Volume per atom and formation energy for a set of crystals of space group Pmn2_1

The table lists the volume per atom and formation energy of 18 crystals of space group Pmn2_1, as calculated with MACE-MPA-0 in MACE.

\begin{tabular}{lrr}
\hline
crystal & volume per atom (Å³) & formation energy (eV/atom) \\
\hline
TiPtSi2 & 14.336 & -0.57 \\
Nb2MnCrP2 & 13.269 & -0.81 \\
AlCo2Sb & 14.229 & -0.16 \\
BeCdO2 & 10.713 & -1.86 \\
MnCo2WP2 & 11.582 & -0.55 \\
TaNiSi2 & 13.054 & -0.37 \\
TaNbO5 & 14.443 & -2.88 \\
SrMgB8 & 9.960 & -0.05 \\
Fe3NiP2 & 10.842 & -0.48 \\
NiCuAuSn & 15.465 & -0.06 \\
HfNiSi2 & 14.027 & -0.56 \\
LaLu2YO6 & 14.121 & -3.73 \\
CdTeO4 & 15.398 & -1.07 \\
OsTeSe & 21.133 & -0.10 \\
VNiAs2 & 14.935 & -0.36 \\
CaMgB8 & 9.358 & -0.14 \\
BaMgB8 & 10.792 & 0.02 \\
SnSiO4 & 10.225 & -2.16 \\
\hline
\end{tabular}

The largest volume per atom in the table is found for OsTeSe (21.133 Å³), the smallest for CaMgB8 (9.358 Å³). The formation energy shows no clear dependence on the volume per atom among these crystals. In the series CaMgB8 9.358 Å³, SrMgB8 9.960 Å³, BaMgB8 10.792 Å³, one element is replaced by the next one down its group, and the volume per atom rises at each step.